### Elastic constant C11, volume per atom and Poisson's ratio across crystals of space group F-43m that contain oxygen, calculated values

The table below lists the elastic constant C11, volume per atom and Poisson's ratio of 6 crystals of space group F-43m that contain oxygen, which I calculated with CHGNet 0.3.0 in the chgnet package.

```
crystal     C11 (GPa)  volume per atom (Å³)  Poisson's ratio
NaLaTaAlO6      300.0                 11.77            0.305
CaCdCo4O8        99.9                 11.04            0.386
CdCo4HgO8        88.7                 11.01            0.393
ZnCdCo4O8       148.7                 10.44            0.395
TiZn4SiO8       207.6                 10.65            0.395
NaLuCo4O8       139.8                 10.77            0.397
```

- The data show an inverse link between volume per atom and Poisson's ratio, although some crystals may not follow it.
- I find that NaLuCo4O8 and ZnCdCo4O8 break the tendency. NaLuCo4O8 has the larger volume per atom (10.77 Å³ to 10.44 Å³), while its Poisson's ratio, 0.397, is higher than that of ZnCdCo4O8, 0.395.
- Of all entries, NaLuCo4O8 shows the highest Poisson's ratio (0.397), while NaLaTaAlO6 shows the lowest Poisson's ratio (0.305).